This table holds calculated band gap on the k-point mesh and maximum atomic spin moment for 12 crystals of four elements. The method is r2SCAN, the program VASP. All structures had first been relaxed, using PBE+U. A gap below 0.1 eV counts as zero. The mean atomic mass is not a calculated result but follows from the formula.

| crystal | gap on the k-point mesh (eV) | max. spin moment of an atom (μB) | mean atomic mass (u) |
|---|---|---|---|
| K3LiFe2F9 (P4/mmm) | 0.00 | 4.0 | 27.1 |
| V4Ni2O9F3 (Amm2) | 0.46 | 1.6 | 29.0 |
| CaCr3CoO8 (R-3m) | 0.00 | 2.4 | 29.5 |
| Al3Co5O9F (Pm) | 0.67 | 2.7 | 29.9 |
| MnZn3Fe8O16 (P-4m2) | 0.65 | 4.3 | 34.1 |
| KV2AgO6 (C2/c) | 2.05 | 0.0 | 34.5 |
| RbVMnO4 (R-3) | 1.99 | 4.5 | 36.5 |
| Mg2VBiO6 (Cmcm) | 3.47 | 0.0 | 40.5 |
| BaCo2Ge2O8 (P1) | 0.74 | 3.0 | 40.6 |
| Sr6Y2V4O15 (C2) | 0.87 | 1.8 | 42.5 |
| HfMnCu2F8 (I-4) | 0.75 | 4.7 | 42.7 |
| RbSrCrO3 (Cmce) | 0.95 | 2.7 | 45.5 |

In most cases, the crystals with the higher mean atomic mass also have the larger band gap on the k-point mesh. Compare HfMnCu2F8 with KV2AgO6: mean atomic mass 42.7 u against 34.5 u, band gap on the k-point mesh 0.75 eV against 2.05 eV. The mean atomic mass of HfMnCu2F8 is higher, and still its band gap on the k-point mesh is smaller. The mean band gap on the k-point mesh is 1.77 eV among the 5 crystals that contain vanadium and 0.54 eV among the rest.